Table of effective hole mass, effective electron mass, band gap and volume per atom for crystals that contain yttrium

For 8 crystals that contain yttrium, the effective hole mass, effective electron mass, band gap and volume per atom were calculated with PBEsol in VASP 6.6.1. The results are listed in the table below.

| crystal | structure | hole mass (mₑ) | electron mass (mₑ) | band gap (eV) | volume per atom (Å³) |
|---|---|---|---|---|---|
| YAs3O8 | Cm | 2.01 | 1.69 | 1.256 | 10.97 |
| LaYNb2O8 | C2 | 1.80 | 1.25 | 3.541 | 12.80 |
| Y2Mn2O7 | Fd-3m | 1.95 | 0.84 | 1.148 | 10.88 |
| Li3La2YO6 | C2/m | 2.28 | 0.53 | 3.134 | 16.57 |
| Y2Ni2SiTe | R3m | 0.35 | 0.47 | 0.343 | 19.30 |
| Y2Al5InN8 | R-3m | 0.66 | 0.43 | 0.765 | 10.32 |
| Ca2YInSe5 | Cmc2_1 | 0.71 | 0.39 | 1.316 | 25.06 |
| Y5GaN6 | Amm2 | 0.35 | 0.30 | 0.751 | 15.88 |

The effective electron mass ranges from 0.30 mₑ for Y5GaN6 to 1.69 mₑ for YAs3O8. Sorted by effective hole mass, the crystals fall roughly into the same order by effective electron mass. A larger effective hole mass usually comes with a larger effective electron mass.

Li3La2YO6 and LaYNb2O8 run against this tendency. Although the effective hole mass of Li3La2YO6 is larger, 2.28 mₑ as against 1.80 mₑ, its effective electron mass (0.53 mₑ) is smaller than that of LaYNb2O8 (1.25 mₑ). Among the 4 crystals that contain oxygen, the effective electron mass averages 1.08 mₑ, and among the others it averages 0.40 mₑ.